## Computed shear modulus and Debye temperature, crystals that contain rhenium

Given: the shear modulus and Debye temperature of 11 crystals that contain rhenium, as calculated with MACE-MPA-0 in MACE 0.3.16.

| crystal | shear modulus (GPa) | elastic Debye temperature (K) |
|---|---|---|
| ReMoSbS2 (Pm) | 49.2 | 303.3 |
| CdRe3Ge2 (P6/mmm) | 55.6 | 268.9 |
| Mn3Cd2Re3Ge4 (Cmmm) | 56.5 | 307.6 |
| YRe2SiB (Cmcm) | 60.3 | 320.7 |
| ReWMo2As4P4 (P1) | 85.3 | 414.6 |
| FeNi5PdRe (P4/mmm) | 90.5 | 416.1 |
| Mn3Al2Re (Amm2) | 92.9 | 459.9 |
| ReMo2O9 (P-3m1) | 103.2 | 615.4 |
| FeNi2Re (Pmmm) | 106.1 | 424.8 |
| Re3MoO12 (Im-3m) | 109.2 | 572.5 |
| ReW (Cmmm) | 114.3 | 321.8 |

Of these, ReMo2O9 has the highest Debye temperature (615.4 K) and CdRe3Ge2 the lowest Debye temperature (268.9 K). As a tendency, the Debye temperature is higher where the shear modulus is higher. An exception: ReW has a higher shear modulus than Mn3Al2Re (114.3 GPa against 92.9 GPa), and still its Debye temperature of 321.8 K is lower than that of Mn3Al2Re, 459.9 K.